This page collects the calculated band gap and effective electron mass of 12 crystals that contain titanium, obtained with PBEsol+U in Quantum ESPRESSO. The structures were relaxed beforehand with PBE, a different method.

```
crystal,structure,band gap (eV),electron mass (mₑ)
KLaTi2O6,Amm2,2.431,1.11
TiSiO4,Cmmm,1.354,0.86
Ba2HfTiO6,Pmm2,2.701,0.85
BaSrTi2O6,Amm2,2.385,0.82
Ba2SrTi3O9,P4mm,2.044,0.72
TiSnPb2O6,Amm2,2.035,0.41
Ti2GePbO6,I4mm,2.066,0.38
ZrTiPb2O6,Imm2,2.671,0.34
HfTiPb2O6,Imm2,2.669,0.33
ZrTiPb2O6,Pmm2,2.346,0.33
HfTiPb2O6,P4mm,2.427,0.32
HfTiPb2O6,Pmm2,2.374,0.32
```

Across these crystals, band gap and effective electron mass do not follow each other in any clear way. Ba2HfTiO6 has the largest band gap in the table, 2.701 eV, and TiSiO4 the smallest band gap, 1.354 eV.